### Computed mean nearest-neighbour distance, work function and density of states near the Fermi level of selected films that contain hafnium

The table below lists the mean nearest-neighbour distance, work function and density of states near the Fermi level of 11 films that contain hafnium. All values were calculated with PBE in VASP.

```
crystal,crystal structure,film,mean nearest-neighbour distance (Å),work function (eV),DOS within 0.2 eV of the Fermi level (states/eV per atom)
Hf3W3S2O10(010),–,"10 Å, S at the surface",2.0600,4.3,0.603
HfTi2N3(10-10),P-3m1,10.7 Å,2.0606,4.1,0.460
HfTiN(100),Pmn2_1,7.9 Å,2.0641,3.2,0.847
ZrHfCN(11-20),P3m1,6.4 Å,2.1462,3.5,0.521
Hf2Nb3C5(001),–,"11 Å, Hf at the surface",2.2062,3.3,0.312
Hf4PtSi3(10-10),–,"13 Å, Pt at the surface",2.6825,4.2,0.531
HfTiGe2(010),Amm2,7.6 Å,2.6870,3.9,0.789
HfRu(110),CsCl type,13.8 Å,2.7530,4.3,0.548
Hf2Cu(001),I4/mmm,22.3 Å,2.8270,3.9,1.159
HfWTe8(100),P422,19.8 Å,2.8698,4.8,0.542
Hf2Ag(100),I4/mmm,4.8 Å,2.9077,3.7,1.246
```

The work function ranges from 3.2 eV for HfTiN(100) to 4.8 eV for HfWTe8(100). For this set of crystals, the mean nearest-neighbour distance does not follow the work function in any obvious way. If we separate out the 3 crystals that contain nitrogen, their mean work function comes to 3.6 eV, against 4.0 eV for the rest.